For each of 13 crystals of three elements, the table gives the elastic constant C13, elastic constant C11 and maximum zone-centre phonon frequency without LO shift as calculated with PET-OMAD-S in UPET.

```json
[
  {"crystal": "Li4AsI (I4/mmm)", "C13 (GPa)": 9, "C11 (GPa)": 38.6, "max. phonon at Γ, no LO shift (cm⁻¹)": 339.29},
  {"crystal": "LiSbS3 (R3c)", "C13 (GPa)": 39, "C11 (GPa)": 76.2, "max. phonon at Γ, no LO shift (cm⁻¹)": 337.05},
  {"crystal": "Zn4CdS5 (R3m)", "C13 (GPa)": 44, "C11 (GPa)": 110.1, "max. phonon at Γ, no LO shift (cm⁻¹)": 347.74},
  {"crystal": "GaCuS2 (P3m1)", "C13 (GPa)": 45, "C11 (GPa)": 112.5, "max. phonon at Γ, no LO shift (cm⁻¹)": 380.99},
  {"crystal": "Cd4CCl4 (I4/mmm)", "C13 (GPa)": 54, "C11 (GPa)": 85.8, "max. phonon at Γ, no LO shift (cm⁻¹)": 457.36},
  {"crystal": "Zn4BeS5 (I-4m2)", "C13 (GPa)": 63, "C11 (GPa)": 137.3, "max. phonon at Γ, no LO shift (cm⁻¹)": 562.25},
  {"crystal": "Al4CuPt (R-3m)", "C13 (GPa)": 74, "C11 (GPa)": 165.1, "max. phonon at Γ, no LO shift (cm⁻¹)": 291.92},
  {"crystal": "LaIrSi3 (I4mm)", "C13 (GPa)": 89, "C11 (GPa)": 171.3, "max. phonon at Γ, no LO shift (cm⁻¹)": 383.14},
  {"crystal": "HfTaN (P4/nmm)", "C13 (GPa)": 120, "C11 (GPa)": 308.0, "max. phonon at Γ, no LO shift (cm⁻¹)": 494.07},
  {"crystal": "VSiC2 (P6_3mc)", "C13 (GPa)": 121, "C11 (GPa)": 374.1, "max. phonon at Γ, no LO shift (cm⁻¹)": 757.63},
  {"crystal": "MoSiN2 (R-3m)", "C13 (GPa)": 138, "C11 (GPa)": 643.2, "max. phonon at Γ, no LO shift (cm⁻¹)": 696.42},
  {"crystal": "TaCu2Ir (P4/mmm)", "C13 (GPa)": 160, "C11 (GPa)": 332.6, "max. phonon at Γ, no LO shift (cm⁻¹)": 222.71},
  {"crystal": "Nb5C2N3 (R-3m)", "C13 (GPa)": 220, "C11 (GPa)": 454.1, "max. phonon at Γ, no LO shift (cm⁻¹)": 653.63}
]
```

On the whole, the elastic constant C11 rises with the elastic constant C13. For Cd4CCl4 and Zn4CdS5 the order is different: Cd4CCl4 has the higher elastic constant C13 (54 GPa versus 44 GPa), while its elastic constant C11 (85.8 GPa) is lower than that of Zn4CdS5 (110.1 GPa). Splitting the table, the 3 crystals that contain nitrogen give a mean elastic constant C11 of 468.4 GPa, and the rest give 160.4 GPa.